# Crystals that contain silicon and their band gaps

Here we collect the band gaps of 14 crystals that contain silicon. The values come from calculations with PBEsol+D3, run in GPAW 26.7.0. The crystal structures had been relaxed with PBEsol before these calculations. The mean atomic mass is not a calculated result. It follows from the formula.

| crystal | band gap (eV) | mean atomic mass (u) |
|---|---|---|
| Si3SnSe4S4 (P1) | 1.66 | 53.9 |
| ZnGa6SiN8 (Pm) | 1.63 | 39.0 |
| SiSnSe4 (C2) | 0.95 | 77.1 |
| Mg2SiO4 (P-3m1) | 4.72 | 20.1 |
| SiO2 (P3_221) | 5.82 | 20.0 |
| Si3GeSnC3 (P3m1) | 0.00 | 39.0 |
| NaSi2N3 (Cmc2_1) | 4.26 | 20.2 |
| Si2GeSnO8 (Cmm2) | 2.40 | 31.3 |
| SiO2 (P4_12_12) | 5.59 | 20.0 |
| SiC (zinc blende) | 1.27 | 20.0 |
| SiGeO4 (P2_1) | 4.16 | 27.5 |
| Si3GeO8 (C2) | 4.86 | 23.7 |
| SnSiO4 (P2_1) | 2.44 | 35.1 |
| SiO2 (P3_121) | 5.81 | 20.0 |

The smallest band gap belongs to Si3GeSnC3 (0.00 eV). The largest belongs to SiO2 (P3_221) (5.82 eV). Crystals with a higher mean atomic mass mostly have a smaller band gap.

An exception is SiGeO4. Its mean atomic mass of 27.5 u is higher than the 20.0 u of SiC. Its band gap of 4.16 eV is larger than the 1.27 eV of SiC. With 20.2 u and 20.0 u, NaSi2N3 and SiC hardly differ in mean atomic mass. In band gap they clearly do, with 4.26 eV and 1.27 eV.